We calculate the substitution energy and density of states near the Fermi level of 8 point defects in crystals that contain sulfur with rVV10 in VASP 6.6.1, and the following table reports the results.

| crystal | crystal structure | defect | substitution energy (eV) | DOS within 0.4 eV of the Fermi level (states/eV per atom) |
|---|---|---|---|---|
| NbS3 | P-1 | Ti-doped, cell of 32 atoms | -0.653 | 0.3 |
| NbSn2S6 | P-3m1 | Cl-doped, cell of 36 atoms | -0.322 | 0.4 |
| WMoSn2S8 | Pmm2 | Ga-doped, cell of 24 atoms | -0.006 | 0.4 |
| PdS2 | Pbca | Cl-doped, cell of 24 atoms | 0.449 | 0.3 |
| NbSnSeS3 | Cm | Sb-doped, cell of 36 atoms | 0.904 | 0.3 |
| NbMoS4 | Cm | Te-doped, cell of 36 atoms | 1.230 | 0.5 |
| NbS2 | P6_3/mmc | Sb-doped, cell of 24 atoms | 4.162 | 0.6 |
| NbWS4 | P-6m2 | Bi-doped, cell of 24 atoms | 5.047 | 0.2 |

Among these crystals, Sb-doped NbS2 has the highest density of states near the Fermi level, 0.6 states/eV per atom, and Bi-doped NbWS4 the lowest, 0.2 states/eV per atom. Across the table, the density of states near the Fermi level and the substitution energy vary without a recognizable pattern. Throughout, the defects are neutral, and the pure elements serve as the reference for the atoms that are exchanged.